**A table of formation energy and volume per atom for crystals of space group Cmcm that contain molybdenum**

Below are 11 crystals of space group Cmcm that contain molybdenum with their formation energy and volume per atom, calculated with MACE-MPA-0 using MACE.

| crystal | formation energy (eV/atom) | volume per atom (Å³) |
|---|---|---|
| Ta3Mo | -0.080 | 17.5 |
| Nb3Mo | -0.053 | 17.5 |
| TaMo2 | -0.160 | 16.4 |
| W3Mo | 0.000 | 15.9 |
| MoSiGe | -0.299 | 14.5 |
| V3Mo | -0.072 | 14.0 |
| Mo3B | -0.200 | 13.1 |
| AlMoB | -0.471 | 11.5 |
| MoB | -0.511 | 10.4 |
| NiMo3B3 | -0.500 | 10.3 |
| CoMo3B3 | -0.510 | 10.3 |

On the whole, the formation energy and the volume per atom rise together, though not in every case. W3Mo and Ta3Mo run the other way. The formation energy of W3Mo, at 0.000 eV/atom, is higher than the -0.080 eV/atom of Ta3Mo, yet the volume per atom of W3Mo is smaller, at 15.9 Å³ against 17.5 Å³. Averaged over the 5 crystals that contain boron, the formation energy is -0.438 eV/atom. For the others it is -0.111 eV/atom. Here a single element moves down its group: V3Mo -0.072 eV/atom, Nb3Mo -0.053 eV/atom, Ta3Mo -0.080 eV/atom. The formation energy does not follow a single direction.